# A table of volumes per atom for crystals that contain indium

We calculated the volumes per atom of 15 crystals that contain indium with LDA, using VASP, and collected the results in the table. You can get the mean atomic mass from the formula alone, without any calculation of the crystal.

| crystal | structure | mean atomic mass (u) | volume per atom (Å³) |
|---|---|---|---|
| YInCu4 | F-43m | 76 | 14.6 |
| InF3 | R-3c | 43 | 13.4 |
| ZrIn | R-3m | 103 | 21.5 |
| InCl | Cmc2_1 | 75 | 25.9 |
| InSb3 | Fm-3m | 120 | 25.3 |
| LiIn3 | Cu3Au type | 88 | 21.5 |
| ZnIn3 | Fm-3m | 102 | 22.4 |
| La3In | Cu3Au type | 133 | 29.5 |
| In3As | ReO3 type | 105 | 42.9 |
| In2Sb | P6_3/mmc | 117 | 25.4 |
| InCu | NiAs type | 89 | 17.6 |
| In2O3 | R-3c | 56 | 12.4 |
| Al3InN4 | Cm | 31 | 11.4 |
| InSe2 | P4/nmm | 91 | 22.3 |
| InP | wurtzite | 73 | 24.7 |

Start with the extremes: the volume per atom is largest for In3As, at 42.9 Å³, and smallest for Al3InN4, at 11.4 Å³. Crystals with a larger volume per atom mostly have a higher mean atomic mass as well. An exception is InCl: its volume per atom is larger than that of ZrIn (25.9 Å³ against 21.5 Å³), yet its mean atomic mass is lower (75 u against 103 u). InCl and In2Sb have nearly the same volume per atom (25.9 Å³ and 25.4 Å³), but their mean atomic mass differs clearly: 75 u against 117 u.